This table contains the band gap and density of 10 crystals that contain selenium. All values were obtained from calculations with PBEsol in VASP.

| crystal | structure | band gap (eV) | density (g/cm³) |
|---|---|---|---|
| Li4H4SeSO10 | P1 | 4.3 | 2.35 |
| Zn7SeS6 | Imm2 | 1.8 | 4.40 |
| ZnBeCdSe3 | P3m1 | 1.1 | 5.25 |
| Mg3Zn6Cd3Se11S | P31m | 0.9 | 4.82 |
| Zn3Cd3Te2Se3S | Cm | 0.8 | 5.54 |
| Sn2SeS | P2_1/m | 0.5 | 5.85 |
| AlGaSe3 | R3c | 0.2 | 5.33 |
| Cu2SeO | P3m1 | 0.0 | 6.28 |
| Sn5Te2Se2S | Cm | 0.0 | 6.26 |
| Ta2Se5 | Cmmm | 0.0 | 6.51 |

The band gap and the density tend to move in opposite directions: crystals with a larger band gap mostly show a lower density. The tendency does not hold for ZnBeCdSe3 and Mg3Zn6Cd3Se11S. The band gap is 1.1 eV for ZnBeCdSe3 and 0.9 eV for Mg3Zn6Cd3Se11S, but the density of ZnBeCdSe3, 5.25 g/cm³, is higher than the 4.82 g/cm³ of Mg3Zn6Cd3Se11S.

The present calculations say nothing about whether each crystal can be synthesised, and certain of them exist only on paper.